Here 6 crystals with the spinel structure are listed with maximum atomic spin moments. These values were calculated in VASP with PBE+U. These calculations start from structures relaxed with PBEsol. Mean atomic masses come from the chemical formula alone.

\begin{tabular}{lrr}
\hline
crystal & max. spin moment of an atom (μB) & mean atomic mass (u) \\
\hline
MgCr2O4 & 2.94 & 27.5 \\
MgFe2O4 & 4.32 & 28.6 \\
MgV2O4 & 1.89 & 27.2 \\
Cr2CdSe4 & 3.23 & 76.0 \\
Fe2CoO4 & 4.33 & 33.5 \\
Al2CoO4 & 2.72 & 25.3 \\
\hline
\end{tabular}

- A larger maximum atomic spin moment mostly goes with a higher mean atomic mass. This is a tendency, not a strict rule.
- The tendency fails for MgFe2O4 and Cr2CdSe4. The maximum atomic spin moment is 4.32 μB for MgFe2O4 and 3.23 μB for Cr2CdSe4. The mean atomic mass is 28.6 u for MgFe2O4 and 76.0 u for Cr2CdSe4, so that of MgFe2O4 is lower.
- At 4.33 μB, Fe2CoO4 has the largest maximum atomic spin moment in the table. At the other end stands MgV2O4, with 1.89 μB.